Calculations with PBE in VASP give the density of states near the Fermi level and volume per atom shown here. The set holds 10 crystals of three elements. With PBE, volumes tend to be slightly too large. The densities are then slightly too low.

```
crystal            DOS within 0.2 eV of the Fermi level (states/eV per atom)  volume per atom (Å³)
GeSn3Pb2 (Imm2)                                                          0.2                  36.8
In8AuSb (C222)                                                           0.5                  27.6
LaRh2As2 (P4/nmm)                                                        0.7                  18.9
ZrNbF6 (Fm-3m)                                                           1.1                  18.3
Ta3Nb2Ru3 (R-3m)                                                         1.0                  16.8
HfVMo2 (P2/m)                                                            1.1                  16.5
SrNbO3 (P4/mbm)                                                          0.3                  13.3
Zr2Hf3C5 (C2/m)                                                          0.1                  12.8
ZrRuN2 (P-6m2)                                                           0.7                  11.2
CrMoO4 (Cmmm)                                                            0.3                  10.5
```

Of all the crystals here, GeSn3Pb2 has the largest volume per atom. Its value is 36.8 Å³. The smallest volume per atom is that of CrMoO4, 10.5 Å³. In this table, density of states near the Fermi level and volume per atom show no clear relation.